**Computed minimum direct gap, ionisation energy and electron affinity for single layers**

In this table, 8 single layers appear with their minimum direct gap, ionisation energy and electron affinity. None of the numbers were measured. All were calculated with LDA in GPAW. All structures were first relaxed with PBEsol, and these relaxed structures were used here.

| crystal | minimum direct gap (eV) | ionisation energy (eV) | electron affinity (eV) |
|---|---|---|---|
| Ba3SO6 | 2.963 | 4.70 | 1.745 |
| AlBP2 | 1.707 | 5.35 | 3.640 |
| AlBSb2 | 1.031 | 4.91 | 4.267 |
| MoS2 | 1.809 | 6.23 | 4.418 |
| AgBiCl4 | 1.384 | 6.20 | 4.814 |
| Hf2SeS3 | 0.754 | 6.11 | 5.423 |
| BiSb3S6 | 1.029 | 6.08 | 5.465 |
| TaRhS4 | 0.299 | 5.99 | 5.697 |

Across the table, a smaller minimum direct gap is mostly found in crystals whose electron affinity is larger. For MoS2 and AlBP2 the tendency is reversed: electron affinity 4.418 eV against 3.640 eV, minimum direct gap 1.809 eV against 1.707 eV, so MoS2 has the larger electron affinity but the larger minimum direct gap. At the top end of the minimum direct gap range stands Ba3SO6 with 2.963 eV. The bottom end is TaRhS4 with 0.299 eV.